Calculations with PBE in VASP gave the effective electron mass, band gap and formation energy of 12 crystals that contain oxygen, which are listed here. The mean atomic mass is derived from the formula of each crystal and is not a calculated quantity.

| crystal | electron mass (mₑ) | mean atomic mass (u) | band gap (eV) | formation energy (eV/atom) |
|---|---|---|---|---|
| ZnPb2O3 (Immm) | 0.23 | 88 | 0.71 | -0.97 |
| TiCO4 (Pmn2_1) | 1.56 | 21 | 0.72 | -1.47 |
| MgZn3O4 (P-43m) | 0.20 | 36 | 1.27 | -1.74 |
| LaHf2AgO6 (P4/mmm) | 0.43 | 70 | 1.61 | -2.98 |
| Zr3Si4SnS2O14 (Pm) | 0.77 | 33 | 1.67 | -2.52 |
| Zr3GeO8 (Immm) | 0.66 | 40 | 2.08 | -2.91 |
| NaLi3Nb2Sb2O12 (R3) | 0.70 | 33 | 2.55 | -2.10 |
| Ta2O5 (Cm) | 2.28 | 63 | 3.04 | -2.80 |
| Sc2O3 (Pbcn) | 1.47 | 28 | 3.58 | -3.48 |
| KLaZrSnO6 (I4/mmm) | 2.55 | 48 | 3.70 | -2.68 |
| Li2NbOF5 (P3_1) | 8.89 | 24 | 4.13 | -3.02 |
| LuScSiGeO7 (P1) | 0.51 | 39 | 4.54 | -2.91 |

- Where the formation energy is higher, the band gap is usually smaller.
- The tendency does not hold for KLaZrSnO6 and LaHf2AgO6. Although KLaZrSnO6 has the higher formation energy, -2.68 eV/atom compared with -2.98 eV/atom, its band gap of 3.70 eV is larger than the 1.61 eV of LaHf2AgO6.
- LaHf2AgO6 and Li2NbOF5 match closely in formation energy (-2.98 eV/atom, -3.02 eV/atom) but not in band gap (1.61 eV, 4.13 eV).
- The band gap ranges from 0.71 eV for ZnPb2O3 to 4.54 eV for LuScSiGeO7.